### A table of nickel vacancies and their outward shift of the neighbours and density of states near the Fermi level

Below are calculated outward shift of the neighbours and density of states near the Fermi level for 12 nickel vacancies. The calculations used PBE and ran in CP2K.

| crystal | crystal structure | defect | mean outward shift of neighbours (Å) | DOS within 0.4 eV of the Fermi level (states/eV per atom) |
|---|---|---|---|---|
| NiSi | P2_13 | Ni vacancy, cell of 31 atoms | −0.09 | 0.40 |
| TiNiSi4 | R-3m | Ni vacancy, cell of 23 atoms | −0.06 | 0.41 |
| NiAs | NiAs type | Ni vacancy, cell of 31 atoms | −0.04 | 0.61 |
| NiPdGe | P4/nmm | Ni vacancy, cell of 23 atoms | −0.05 | 0.25 |
| NiPtSi | half-Heusler | Ni vacancy, cell of 23 atoms | −0.04 | 0.45 |
| CoNi3Si8 | Pm-3m | Ni vacancy, cell of 23 atoms | −0.05 | 0.25 |
| NiSi2 | fluorite | Ni vacancy, cell of 23 atoms | −0.08 | 0.30 |
| Ni3Si | P4/mmm | Ni vacancy (site 2 of 2), +2% biaxial strain in the (001) plane, cell of 31 atoms | −0.03 | 0.60 |
| CoNiSi4 | Pmmn | Ni vacancy, cell of 23 atoms | −0.11 | 0.26 |
| NiS | NiAs type | Ni vacancy, cell of 35 atoms | −0.04 | 0.75 |
| NiRuGe4 | R-3m | Ni vacancy, cell of 23 atoms | 0.00 | 0.54 |
| NiSbTe4 | P2/m | Ni vacancy, cell of 23 atoms | 0.10 | 0.48 |

There is a clear trend. A larger outward shift of the neighbours tends to come with a higher density of states near the Fermi level. A few crystals may break it. The Ni vacancy in NiSbTe4 and the Ni vacancy in NiS go against the trend. The outward shift of the neighbours is 0.10 Å for the Ni vacancy in NiSbTe4 and −0.04 Å for the Ni vacancy in NiS. But the density of states near the Fermi level is 0.48 states/eV per atom for the Ni vacancy in NiSbTe4 and 0.75 states/eV per atom for the Ni vacancy in NiS, so it is lower for the Ni vacancy in NiSbTe4. Group the crystals by whether they contain silicon. The 7 that do have a mean outward shift of the neighbours of −0.07 Å. The others have −0.01 Å. The outward shift of the neighbours ranges from −0.11 Å for the Ni vacancy in CoNiSi4 up to 0.10 Å for the Ni vacancy in NiSbTe4.